For this table we took 7 crystals of space group Cc and ran WC calculations in SIESTA to get their density, band gap and volume per atom.

| crystal | density (g/cm³) | band gap (eV) | volume per atom (Å³) |
|---|---|---|---|
| Mg2In4SbAs | 5.84 | 0.00 | 25.0 |
| Cu2SnS3 | 4.77 | 0.00 | 19.8 |
| Ge2N2O | 4.70 | 2.48 | 13.4 |
| GaInS3 | 3.97 | 1.15 | 23.5 |
| Ga2S3 | 3.68 | 1.70 | 21.2 |
| ZrSiN2O | 3.51 | 3.27 | 15.4 |
| TiSiN2O | 2.82 | 2.47 | 14.1 |

The 3 crystals that contain oxygen had a mean band gap of 2.74 eV, compared with 0.71 eV for the others. When we lined up band gap against volume per atom, the crystals with a larger band gap mostly had a smaller volume per atom, though not in every case. One exception was GaInS3 against Cu2SnS3. GaInS3 had the larger band gap (1.15 eV against 0.00 eV), yet its volume per atom was larger, 23.5 Å³ against 19.8 Å³.

The band gaps we got from WC were likely smaller than measured ones, as is usual for WC.